Overview of crystals that contain manganese with calculated net spin moment per atom, formation energy and volume per atom

Below are 9 crystals that contain manganese, each with its net spin moment per atom, formation energy and volume per atom as calculated with PBE in VASP.

| crystal | net moment per atom (μB) | formation energy (eV/atom) | volume per atom (Å³) |
|---|---|---|---|
| Mn2OsC2 (P4/mbm) | 0.000 | 0.413 | 9.92 |
| MnNiH4 (Cmmm) | 0.552 | 0.079 | 6.89 |
| MnCu5 (P2/m) | 0.607 | 0.077 | 12.34 |
| Mn6GaGe (P4/mmm) | 1.357 | −0.012 | 12.20 |
| Mn2AlGa2 (Cmmm) | 1.009 | −0.066 | 14.34 |
| Mn4CoNi3Ge4 (Pm) | 1.018 | −0.225 | 12.96 |
| HfMn6Si2Ge4 (P6/mmm) | 0.000 | −0.338 | 13.69 |
| MnCdS2 (P-3m1) | 1.250 | −0.467 | 19.33 |
| MnFeS2O8 (C2/m) | 0.750 | −1.341 | 12.21 |

The largest volume per atom belongs to MnCdS2 (19.33 Å³), the smallest to MnNiH4 (6.89 Å³). Ranking the crystals by volume per atom and by formation energy gives broadly opposite orders, with a larger volume per atom usually meaning a lower formation energy. Counter to this tendency, the formation energy of Mn2AlGa2 (−0.066 eV/atom) is higher than that of MnFeS2O8 (−1.341 eV/atom), even though the volume per atom of Mn2AlGa2 is larger (14.34 Å³ vs 12.21 Å³). MnCu5 and MnFeS2O8 have nearly the same volume per atom (12.34 Å³ and 12.21 Å³) but clearly different values of the formation energy (0.077 eV/atom and −1.341 eV/atom).